For 8 films with (100) faces that contain silicon I computed the surface energy, density of states near the Fermi level and work function with PBE. The calculations were carried out in Quantum ESPRESSO 7.5, and the table summarizes the results.

<table>
<tr><th>crystal</th><th>crystal structure</th><th>film</th><th>surface energy (J/m²)</th><th>DOS within 0.2 eV of the Fermi level (states/eV per atom)</th><th>work function (eV)</th></tr>
<tr><td>PtSi(100)</td><td>Pnma</td><td>11.3 Å</td><td>1.45</td><td>0.29</td><td>5.0</td></tr>
<tr><td>NiSi(100)</td><td>Pmmn</td><td>9.0 Å</td><td>1.48</td><td>0.40</td><td>4.8</td></tr>
<tr><td>CoNiRuSi6(100)</td><td>Imm2</td><td>3.8 Å</td><td>1.38</td><td>0.49</td><td>4.7</td></tr>
<tr><td>TaReSi4(100)</td><td>C2/m</td><td>7.9 Å</td><td>1.97</td><td>0.57</td><td>4.9</td></tr>
<tr><td>TaSi2(100)</td><td>I4/mmm</td><td>9.8 Å</td><td>2.46</td><td>0.64</td><td>4.6</td></tr>
<tr><td>TiTaSi2(100)</td><td>Immm</td><td>7.1 Å</td><td>1.99</td><td>0.69</td><td>4.0</td></tr>
<tr><td>TiSi2(100)</td><td>Fddd</td><td>6.0 Å</td><td>2.11</td><td>0.70</td><td>4.0</td></tr>
<tr><td>Zr3Si2(100)</td><td>P4/mbm</td><td>10.7 Å</td><td>2.24</td><td>1.00</td><td>3.5</td></tr>
</table>

I observe a general tendency for the work function to be smaller in crystals whose density of states near the Fermi level is higher, with some exceptions. This does not hold for TaReSi4(100) and NiSi(100). Although TaReSi4(100) has the higher density of states near the Fermi level (0.57 states/eV per atom against 0.40 states/eV per atom), its work function (4.9 eV) is larger than that of NiSi(100) (4.8 eV).